Below are the bulk modulus, Young's modulus and formation energy of 7 crystals that contain tellurium. All values come from calculations with PBE in GPAW.

```
crystal,structure,bulk modulus (GPa),Young's modulus (GPa),formation energy (eV/atom)
InTe,Pnnm,18.68,31.8,-0.279
Si2TeS3,C2,21.52,37.7,-0.458
CdPb2Te3,P-3m1,40.01,40.5,-0.355
CsKTe3,Cmc2_1,10.72,15.2,-0.721
Ge3TeSeS,Cm,32.44,50.1,-0.176
SiTeS,I2_12_12_1,18.46,32.6,-0.306
RbKTe,half-Heusler,12.21,15.1,-1.014
```

With 40.01 GPa, the bulk modulus of CdPb2Te3 is the highest in the table. The bulk modulus of CsKTe3, 10.72 GPa, is the lowest. There is a general trend in the table. When the Young's modulus is higher, the bulk modulus is in most cases higher as well. Not every pair follows the tendency. CsKTe3 has the higher Young's modulus (15.2 GPa, compared with 15.1 GPa for RbKTe), yet its bulk modulus is lower (10.72 GPa, compared with 12.21 GPa).